# Elastic constant C11 and Young's modulus for a set of crystals of space group R3m

Below are the elastic constant C11 and Young's modulus of 8 crystals of space group R3m. All values come from PET-OMat-S calculations run in UPET 0.3.1.

\begin{tabular}{lrr}
\hline
crystal & C11 (GPa) & Young's modulus (GPa) \\
\hline
AlCdSbSe & 76.11 & 54.05 \\
GaIn4P5 & 108.84 & 83.69 \\
Mg2Zn5CdSe8 & 81.38 & 56.87 \\
Mn2NiPdSb2 & 160.79 & 109.20 \\
Zn2TeS & 87.14 & 59.67 \\
GeSnTeS & 66.86 & 43.49 \\
HfFe2MoSb2 & 233.13 & 180.40 \\
Co3NiRu & 375.59 & 265.96 \\
\hline
\end{tabular}

The highest elastic constant C11 in the table belongs to Co3NiRu, at 375.59 GPa, and the lowest to GeSnTeS, at 66.86 GPa. Without exception, the order by elastic constant C11 matches the order by Young's modulus.

Calculations of this kind do not show whether all of these crystals can be made, and some exist only on paper.